Listed here are 9 crystals of space group Pmm2 together with their minimum direct gap and volume per atom, which were obtained from PBEsol calculations in VASP.

| crystal | minimum direct gap (eV) | volume per atom (Å³) |
|---|---|---|
| SrCaPI | 1.09 | 41.385 |
| Ba2NbBiO6 | 2.25 | 17.380 |
| ZrTi2SnO8 | 2.34 | 10.489 |
| SrHf2SnO6 | 3.00 | 13.853 |
| LiHf2GaO6 | 1.93 | 13.232 |
| AuSn2AsO6 | 0.64 | 13.138 |
| VGaPb2O6 | 0.98 | 13.121 |
| HfWO5 | 0.21 | 14.026 |
| HfTiGe2O8 | 2.23 | 11.138 |

The smallest volume per atom is found for ZrTi2SnO8 (10.489 Å³), the largest volume per atom for SrCaPI (41.385 Å³). Within this set, the volume per atom does not follow the minimum direct gap in any obvious way.